# Computed density, minimum direct gap and lattice parameter a for a set of crystals of space group P3m1 that contain arsenic

Below we give the density, minimum direct gap and lattice parameter a for 11 crystals of space group P3m1 that contain arsenic, as calculated with WC in GPAW. The mean atomic mass column reflects the composition only and is not a result of the calculations.

| crystal | density (g/cm³) | mean atomic mass (u) | minimum direct gap (eV) | a (Å) |
|---|---|---|---|---|
| AlIn2As3 | 5.1 | 80.23 | 0.155 | 4.2069 |
| AlGaBAs3 | 4.6 | 55.38 | 0.196 | 3.8029 |
| Ga3As2P | 4.9 | 65.00 | 0.661 | 3.9734 |
| Al3SbAs2 | 3.9 | 58.76 | 0.687 | 4.1276 |
| Al2InAs3 | 4.4 | 65.59 | 0.775 | 4.1111 |
| Ga6AsP5 | 4.3 | 54.01 | 0.949 | 3.8878 |
| Al2GaAs3 | 4.2 | 58.08 | 1.038 | 4.0211 |
| Ga3AsP2 | 4.5 | 57.67 | 1.056 | 3.9242 |
| Al2GaAs2P | 3.8 | 50.75 | 1.336 | 3.9689 |
| Al3As2P | 3.3 | 43.63 | 2.081 | 3.9679 |
| Al3AsP2 | 2.8 | 36.30 | 2.340 | 3.9183 |

A higher mean atomic mass mostly goes with a larger lattice parameter a in this set. AlGaBAs3 and Al3As2P illustrate a departure: the mean atomic mass is 55.38 u for AlGaBAs3 and 43.63 u for Al3As2P, but the lattice parameter a of AlGaBAs3 (3.8029 Å) is smaller than that of Al3As2P (3.9679 Å). For the 6 entries that contain gallium, the average lattice parameter a comes to 3.9297 Å, while the remaining entries average 4.0664 Å.